## Calculated band gaps for crystals of space group F-43m that contain silicon

The band gaps of 17 crystals of space group F-43m that contain silicon follow. They were calculated with Quantum ESPRESSO 7.5, using PBE. The mass column needs no calculation. The formula fixes it. PBE tends to underestimate band gaps compared with measurement.

\begin{tabular}{lrr}
\hline
crystal & band gap (eV) & mean atomic mass (u) \\
\hline
MnFeCoSi & 0.000 & 49.5 \\
Zn4SiSnO8 & 1.252 & 38.3 \\
SiSnS4 & 0.000 & 45.8 \\
Mg4SiSnO8 & 3.007 & 26.6 \\
SiCO4 & 5.781 & 17.3 \\
Cd4SiSnO8 & 0.473 & 51.7 \\
AlCo4SiO8 & 0.000 & 29.9 \\
MnAlNiSi & 0.000 & 42.2 \\
VFeCoSi & 0.000 & 48.5 \\
SiGeO4 & 4.101 & 27.5 \\
SiSnSe4 & 0.000 & 77.1 \\
TiSiO4 & 4.034 & 23.3 \\
KAgSiF6 & 3.289 & 32.1 \\
K2MgSiO4 & 2.838 & 24.3 \\
SiGe5N8 & 1.915 & 35.9 \\
SnSiO4 & 2.792 & 35.1 \\
ZrSiO4 & 4.908 & 30.6 \\
\hline
\end{tabular}

Split the table. The 3 crystals that contain cobalt average 0.000 eV in band gap. The others average 2.456 eV. In most cases a higher mean atomic mass goes with a smaller band gap. This is a tendency, not a law. Compare Zn4SiSnO8 and AlCo4SiO8. The mean atomic mass of Zn4SiSnO8 is higher: 38.3 u against 29.9 u. But its band gap is larger: 1.252 eV against 0.000 eV.